# Calculated mean nearest-neighbour distance and minimum direct gap of films with (11-20) faces

The mean nearest-neighbour distance and minimum direct gap of 14 films with (11-20) faces were computed with Quantum ESPRESSO, using PBEsol, and are shown in the following table.

| crystal | crystal structure | film | mean nearest-neighbour distance (Å) | minimum direct gap (eV) |
|---|---|---|---|---|
| InCuO2(11-20) | P6_3/mmc | 5.0 Å | 1.878 | 0.4 |
| GeSnPbC(11-20) | P3m1 | 8.1 Å | 2.290 | 0.5 |
| Mg3ZnO4(11-20) | R-3m | 4.5 Å | 2.034 | 0.7 |
| GaInN2(11-20) | P3m1 | 8.4 Å | 1.958 | 0.8 |
| WO3(11-20) | P6/mmm | 8.6 Å | 1.916 | 0.8 |
| Hg5Te3Se2(11-20) | R3m | 4.5 Å | 2.655 | 1.2 |
| BaSrPI(11-20) | R3m | 9.2 Å | 3.032 | 1.3 |
| AlGa2N3(11-20) | P3m1 | 4.7 Å | 1.849 | 1.4 |
| AlGa2In2P5(11-20) | R3m | 7.9 Å | 2.372 | 1.6 |
| MgSiN2(11-20) | R3m | 6.2 Å | 1.761 | 1.7 |
| SrCa3O4(11-20) | R-3m | 6.9 Å | 2.238 | 2.2 |
| LaYO3(11-20) | P3m1 | 7.6 Å | 2.209 | 3.2 |
| Li2TaNbO6(11-20) | R-3 | 10.3 Å | 1.889 | 3.2 |
| Y2ScAlO6(11-20) | R-3 | 10.9 Å | 1.972 | 3.9 |

Of the crystals in the table, Y2ScAlO6(11-20) has the largest minimum direct gap (3.9 eV) and InCuO2(11-20) the smallest (0.4 eV). Sorting the crystals by mean nearest-neighbour distance does not bring the minimum direct gap into any recognisable order. InCuO2(11-20) and Li2TaNbO6(11-20) have nearly the same mean nearest-neighbour distance (1.878 Å and 1.889 Å) but clearly different minimum direct gap (0.4 eV and 3.2 eV).